Effective electron masses, computed for crystals of space group C222

This table covers 14 crystals of space group C222. Their effective electron masses were calculated with r2SCAN using VASP. All structures were first relaxed with PBEsol. Mean atomic masses in the table come directly from the formulas, not from the calculations.

```
crystal	mean atomic mass (u)	electron mass (mₑ)
WSi2O6	37.33	1.40
Ti2SnO6	34.49	1.44
SiC2O6	16.46	0.58
ZrHfGe2O8	45.25	0.55
Mn2TeSe	79.11	0.85
Ti4GeSnO12	31.93	2.18
ZrTi3O8	30.23	0.71
Zr2HfTiO8	44.73	0.94
GeC2O6	21.41	0.69
AlIn2As3	80.23	0.06
Si2CO6	18.24	0.54
Si2GeO6	24.98	0.53
Hf2GeO6	58.40	0.62
In6AsP5	76.56	0.07
```

- In this set, the effective electron mass does not follow the mean atomic mass in any recognizable way.
- The 4 crystals that contain titanium have a mean effective electron mass of 1.32 mₑ. The others average 0.59 mₑ.
- In this set the effective electron mass is largest for Ti4GeSnO12 (2.18 mₑ) and smallest for AlIn2As3 (0.06 mₑ).